# The band gaps of crystals that contain hafnium

Below you will find 17 crystals that contain hafnium. Their band gaps were calculated with LDA, and Quantum ESPRESSO was the program used. These calculations start from structures that had already been relaxed with PBEsol. Unlike the other columns, the mean atomic mass comes from the formula alone, not from the calculations.

```
crystal              mean atomic mass (u)  band gap (eV)
HfCd2 (cubic Laves)                134.44          0.000
CsRbHfI6 (F-43m)                   128.70          1.955
HfN (NiAs type)                     96.25          0.000
HfTa2C3 (P-3m1)                     96.07          0.000
Hf2SnPbO6 (P4/mmm)                  77.89          2.007
ZrHfSe2O2 (Pmm2)                    76.61          0.634
Hf2VCN2 (I4mm)                      74.66          0.000
HfTiPb2O6 (P4/mmm)                  73.68          1.615
HfTiCO (R3m)                        63.59          0.000
KLaHf2O6 (Amm2)                     63.10          3.519
CaHf2SnO6 (P4/mmm)                  61.18          2.767
Sr3Hf2O7 (I4/mmm)                   60.99          3.588
ZrHf2SnO8 (P1)                      57.91          3.313
ZrHf2NbO8 (Amm2)                    55.76          0.000
ZrHfO4 (Pc)                         55.62          3.935
Zr3Hf2O10 (R-3m)                    52.71          3.393
Zr3HfO8 (Amm2)                      48.35          4.050
```

As a general pattern, the mean atomic mass tends to be lower where the band gap is larger. Some crystals may not follow it. Looking closely, Hf2SnPbO6 and ZrHf2NbO8 do not fit the pattern. The band gap is 2.007 eV for Hf2SnPbO6 and 0.000 eV for ZrHf2NbO8, while the mean atomic mass is 77.89 u for Hf2SnPbO6 and 55.76 u for ZrHf2NbO8, so the mean atomic mass of Hf2SnPbO6 is higher. Splitting the table into two groups helps. Those that contain carbon, 3 crystals in all, average 0.000 eV in band gap, compared with 2.198 eV for the rest.